## A table of degrees of spin polarisation near the Fermi level for crystals of two elements

Below are the degrees of spin polarisation near the Fermi level of 15 crystals of two elements. They come from LDA calculations in FLEUR MaX-R8.1. All geometries had been optimized with PBEsol before this work. Unlike the other columns, the mean atomic mass needs no calculation. The formula gives it.

| crystal | structure | mean atomic mass (u) | degree of spin polarisation (%) |
|---|---|---|---|
| CoPt7 | Fm-3m | 178 | 31.9 |
| Co4Pt5 | I4/mmm | 135 | 33.6 |
| MnPb | CsCl type | 131 | 66.6 |
| TiAu | CsCl type | 122 | 4.4 |
| CoAg | NiAs type | 83 | 75.8 |
| Pr2O3 | P-3m1 | 66 | 100.0 |
| Mn3Ga | I4/mmm | 59 | 40.3 |
| FeNi3 | Cu3Au type | 58 | 59.5 |
| MnCo3 | Cu3Au type | 58 | 37.2 |
| Fe3Co2 | I4/mmm | 57 | 56.8 |
| Fe3Co | Pmma | 57 | 13.1 |
| MnFe3 | P4/mmm | 56 | 40.1 |
| MoO2 | P4_2/mnm | 43 | 16.8 |
| MnSi | P6_3/mmc | 42 | 0.4 |
| MnBe3 | Cu3Au type | 20 | 60.0 |

The highest degree of spin polarisation near the Fermi level in the table belongs to Pr2O3 (100.0 %). The lowest degree of spin polarisation near the Fermi level belongs to MnSi (0.4 %). Degree of spin polarisation near the Fermi level and mean atomic mass vary without a clear pattern across the table.